Crystals that contain tungsten, effective hole mass and mean nearest-neighbour distance from calculation

Table contents: effective hole mass and mean nearest-neighbour distance of 8 crystals that contain tungsten, from HSE06 calculations performed with the unnamed code. The mean atomic mass is not a calculated quantity. It follows directly from the chemical formula.

```
crystal,hole mass (mₑ),mean atomic mass (u),mean nearest-neighbour distance (Å)
SrMnWO6 (P312),2.4,46.9,1.96
WO3 (Pbcn),1.8,58.0,1.77
W2SO5 (P4mm),1.6,60.0,1.86
MnWO4 (P2/c),1.0,50.5,1.88
ZnWN2 (P6_3/mmc),0.6,69.3,2.13
MgWS4 (P2/c),0.5,56.1,2.31
MgWN2 (P6_3/mmc),0.4,59.0,2.12
GaWS4 (C2/m),0.3,63.6,2.33
```

- SrMnWO6 has the largest effective hole mass in the table (2.4 mₑ), and GaWS4 has the smallest effective hole mass (0.3 mₑ).
- In most cases the effective hole mass is smaller where the mean nearest-neighbour distance is larger.
- For SrMnWO6 and W2SO5 the trend does not hold: SrMnWO6 has the larger mean nearest-neighbour distance (1.96 Å, 1.86 Å for W2SO5), and its effective hole mass of 2.4 mₑ is larger than the 1.6 mₑ of W2SO5.
- The effective hole mass averages 1.7 mₑ over the 4 entries that contain oxygen and 0.5 mₑ over all other entries.